**Crystals with the zinc-blende structure compared by elastic constant C12, lattice parameter a and elastic constant C11**

For a first look at crystals with the zinc-blende structure, the table shows the elastic constant C12, lattice parameter a and elastic constant C11 of 7 of them, as calculated with CHGNet 0.3.0+D3(BJ) in the chgnet package. Unlike the other columns, the mean atomic mass is not calculated from the crystal structure but from the formula alone.

```
crystal	mean atomic mass (u)	C12 (GPa)	a (Å)	C11 (GPa)
AlAs	51	43.75	5.65	44
GaAs	72	95.91	5.64	98
AlSb	74	54.01	6.13	55
InAs	95	44.05	6.10	44
GaSb	96	45.08	6.10	44
InSb	118	52.13	6.56	51
CdTe	120	31.27	6.52	33
```

The largest lattice parameter a belongs to InSb (6.56 Å), and the smallest to GaAs (5.64 Å). As a general tendency, the mean atomic mass is higher where the lattice parameter a is larger.

AlSb and GaSb go against this. With 6.13 Å, AlSb has the larger lattice parameter a (for GaSb it is 6.10 Å), but the mean atomic mass of AlSb, 74 u, is lower than that of GaSb, 96 u. Averaged over the 3 crystals that contain arsenic, the lattice parameter a is 5.80 Å. Over all the others, it is 6.33 Å. For AlSb 6.13 Å, GaSb 6.10 Å, InSb 6.56 Å, where one element moves down its group and the rest stays the same, the lattice parameter a does not follow a single direction.